**Calculated density, Young's modulus, mean nearest-neighbour distance and bulk modulus of crystals that contain zinc**

For this report I calculated the density, Young's modulus, mean nearest-neighbour distance and bulk modulus of 12 crystals that contain zinc with PET-OMat-S, using UPET 0.3.1, and the results are collected in the table.

| crystal | structure | density (g/cm³) | Young's modulus (GPa) | mean nearest-neighbour distance (Å) | bulk modulus (GPa) |
|---|---|---|---|---|---|
| ZnAg | CsCl type | 8.91 | 57 | 2.76 | 86 |
| Zn2Cd6Se5S3 | Cm | 5.00 | 48 | 2.54 | 50 |
| Zn5HgTe5S | Cm | 5.71 | 52 | 2.61 | 43 |
| Zn3GaNi3Pb | Amm2 | 9.22 | 72 | 2.54 | 89 |
| ZnSiCS | R3m | 4.01 | 212 | 2.05 | 125 |
| Mg3Zn3Ga4N8 | C2 | 4.98 | 110 | 2.00 | 92 |
| Zn2Ga2C3 | R3m | 5.77 | 113 | 2.03 | 123 |
| ZnFeSn8 | C222 | 7.36 | 53 | 2.71 | 50 |
| Zn4TeSe2S | P3m1 | 4.97 | 66 | 2.47 | 53 |
| ZnInCdCuS4 | I-4 | 4.50 | 67 | 2.39 | 63 |
| MgZnCd2S4 | P3m1 | 3.85 | 53 | 2.46 | 56 |
| ZnFeB8 | C2/m | 4.23 | 266 | 1.78 | 183 |

I found the highest bulk modulus for ZnFeB8, at 183 GPa, while the lowest belongs to Zn5HgTe5S, at 43 GPa. When I compared the bulk modulus with the Young's modulus, a higher bulk modulus was most of the time linked to a higher Young's modulus. For ZnAg and Zn4TeSe2S, the relation is reversed. The bulk modulus of ZnAg is higher (86 GPa against 53 GPa), but its Young's modulus is lower (57 GPa against 66 GPa). A similar bulk modulus does not mean a similar Young's modulus here. ZnSiCS and Zn2Ga2C3 have bulk moduli of 125 GPa and 123 GPa, but Young's moduli of 212 GPa and 113 GPa. The 6 crystals that contain sulfur have a mean bulk modulus of 65 GPa, while the others have a mean of 104 GPa.